## Crystals that contain indium, Debye temperature, Poisson's ratio, elastic constant C44 and elastic constant C33

The table lists the Debye temperature, Poisson's ratio, elastic constant C44 and elastic constant C33 of 12 crystals that contain indium, calculated with MACE-MPA-0 in MACE.

\begin{tabular}{lrrrrr}
\hline
crystal & structure & elastic Debye temperature (K) & Poisson's ratio & C44 (GPa) & C33 (GPa) \\
\hline
Al4InN5 & R-3m & 845 & 0.22 & 139.45 & 531.6 \\
Al3Ga3In2N8 & P-4 & 598 & 0.27 & 134.17 & 245.2 \\
AlIn3N4 & R-3m & 528 & 0.28 & 99.61 & 369.0 \\
ScInO3 & P6\_3/mmc & 461 & 0.33 & 61.71 & 212.8 \\
LuScIn2O6 & P-3m1 & 407 & 0.34 & 66.30 & 215.3 \\
Al3Ga2InAs6 & P31m & 298 & 0.31 & 24.02 & 133.9 \\
Al2InAs3 & P3m1 & 287 & 0.32 & 23.40 & 125.2 \\
InCu3S3 & R-3 & 269 & 0.31 & 23.06 & 87.0 \\
In2Ni3Ag & P6/mmm & 263 & 0.34 & 32.78 & 184.0 \\
In3SbP2 & I-4m2 & 230 & 0.32 & 30.06 & 74.7 \\
Al2InSb3 & P3m1 & 226 & 0.30 & 18.66 & 88.2 \\
ScGaInSb3 & I4mm & 211 & 0.29 & 15.40 & 86.4 \\
\hline
\end{tabular}

In most cases, a crystal whose elastic constant C33 is higher also has a higher Debye temperature. An exception: In2Ni3Ag, with a higher elastic constant C33 than Al2InAs3 (184.0 GPa against 125.2 GPa), has a Debye temperature of 263 K, which is lower than the 287 K of Al2InAs3.